### Calculated values of band gap, mean nearest-neighbour distance and density for crystals that contain potassium

For 7 crystals that contain potassium, the following table gives the band gap, mean nearest-neighbour distance and density. These values come from calculations with r2SCAN, carried out in VASP. Mean atomic mass is included for comparison, but it comes from the formula and not from the calculations.

| crystal | structure | band gap (eV) | mean nearest-neighbour distance (Å) | mean atomic mass (u) | density (g/cm³) |
|---|---|---|---|---|---|
| KHgS | C2/m | 1.25 | 2.85 | 91 | 5.3 |
| K2PdBr4 | P4/mmm | 1.40 | 2.73 | 72 | 3.5 |
| K4TeSe | P4/mmm | 2.44 | 3.40 | 60 | 2.4 |
| K5NaSb2 | P3m1 | 0.74 | 3.41 | 58 | 2.3 |
| KCu4S3 | P4/mmm | 0.00 | 2.44 | 49 | 4.7 |
| K2CuSbCl6 | Fm-3m | 0.84 | 2.72 | 48 | 3.0 |
| K2LiF6 | P-62m | 0.00 | 2.20 | 22 | 2.7 |

Crystals with a larger band gap tend to have a higher mean atomic mass as well, although this is a tendency rather than a strict rule. A counterexample is provided by K4TeSe, whose band gap of 2.44 eV is larger than the 1.25 eV of KHgS, while its mean atomic mass (60 u) is nevertheless lower than the 91 u of KHgS.